Each row is one of 9 crystals that contain lutetium. The transverse speed of sound, volume per atom, Poisson's ratio and bulk modulus come from calculations with LDA. The program was GPAW.

\begin{tabular}{lrrrr}
\hline
crystal & transverse speed of sound (km/s) & volume per atom (Å³) & Poisson's ratio & bulk modulus (GPa) \\
\hline
LuB2 (P6/mmm) & 4.344 & 10.6 & 0.134 & 200.36 \\
LuYV2O8 (I-4m2) & 3.208 & 12.4 & 0.338 & 155.88 \\
Lu2VPO8 (I-4m2) & 3.162 & 11.7 & 0.324 & 166.64 \\
LaLuV2O8 (I-4m2) & 2.841 & 13.3 & 0.354 & 140.98 \\
LuTiRu2 (Heusler) & 2.615 & 15.4 & 0.324 & 196.27 \\
LuPd3 (Cu3Au type) & 2.352 & 15.7 & 0.319 & 174.60 \\
LuZn (CsCl type) & 2.020 & 19.3 & 0.282 & 82.90 \\
LuZnSn (half-Heusler) & 1.849 & 21.2 & 0.317 & 77.17 \\
LuHgSn (half-Heusler) & 0.485 & 25.0 & 0.482 & 70.55 \\
\hline
\end{tabular}

Here bulk modulus and volume per atom mostly move in opposite directions. A higher bulk modulus usually comes with a smaller volume per atom. LuTiRu2 is an exception. Its bulk modulus is higher than that of LuYV2O8 (196.27 GPa against 155.88 GPa). Yet its volume per atom is larger: 15.4 Å³ against 12.4 Å³. The bulk modulus ranges from 70.55 GPa for LuHgSn to 200.36 GPa for LuB2.

LDA tends to underestimate volumes slightly. This makes the densities slightly too high.